We look at the densities of states near the Fermi level of 20 crystals of three elements. The numbers are calculated, not measured. The method is PBEsol, and the program is CP2K. The atomic positions and cells had already been relaxed with r2SCAN. The mean atomic mass is not a calculated result. It follows directly from the formula.

```
crystal            mean atomic mass (u)  DOS within 0.2 eV of the Fermi level (states/eV per atom)
MgPd2Pt5 (I4/mmm)                   152                                                      1.013
Nb6GaPb (Pm-3)                      104                                                      1.506
SrPd2As2 (I4/mmm)                    90                                                      0.390
YAgGe (P-62m)                        90                                                      0.151
Zr2TaGe6 (C222)                      89                                                      0.308
NbAl5Pt2 (I4/mmm)                    77                                                      0.415
TiPdGe (P-62m)                       76                                                      0.557
RuBiO3 (R3c)                         72                                                      0.642
SrFe2As2 (I4/mmm)                    70                                                      0.629
Al4CuRh5 (P4/mmm)                    69                                                      0.315
Ta2NbAl6 (C222)                      69                                                      0.725
CoPdSi2 (P2_1)                       55                                                      0.434
MgGaNi2 (Heusler)                    53                                                      0.603
TiAlCu2 (Heusler)                    50                                                      0.418
TaSi2C3 (P3m1)                       46                                                      0.465
Al4As3N (Amm2)                       43                                                      0.121
Co2NiSi6 (I4/mmm)                    38                                                      0.244
Mg3Ni3P4 (P-43m)                     37                                                      0.423
CrSeO6 (P4/mmm)                      28                                                      0.514
NaTiO2 (R-3m)                        26                                                      0.513
```

The density of states near the Fermi level and the mean atomic mass show no clear relation in this table. Split the table into two groups. The 3 crystals that contain niobium average 0.882 states/eV per atom in density of states near the Fermi level. The rest average 0.455 states/eV per atom.